Calculations with r2SCAN in GPAW give the density and mean nearest-neighbour distance of 12 crystals of space group P6/mmm, collected in the table.

```
crystal   density (g/cm³)  mean nearest-neighbour distance (Å)
LaAg2                7.92                                2.961
SrCu5                7.08                                2.590
HfCo3B2             10.34                                2.174
NaAu5               13.37                                2.878
Al2Mo                5.53                                2.589
Li3N                 1.30                                2.020
MgCo6Si6             5.96                                2.344
YCu5                 7.71                                2.553
LaRh3B2              9.43                                2.391
YNb6Sn6              8.14                                2.934
MgCu2                5.88                                2.550
HfTiB4               8.08                                2.004
```

- LaAg2 has the largest mean nearest-neighbour distance in the table at 2.961 Å, while HfTiB4 has the smallest at 2.004 Å.
- Across these crystals, the density does not follow the mean nearest-neighbour distance in any evident way.
- Li3N and HfTiB4 have nearly the same mean nearest-neighbour distance (2.020 Å and 2.004 Å) but clearly different densities (1.30 g/cm³ and 8.08 g/cm³).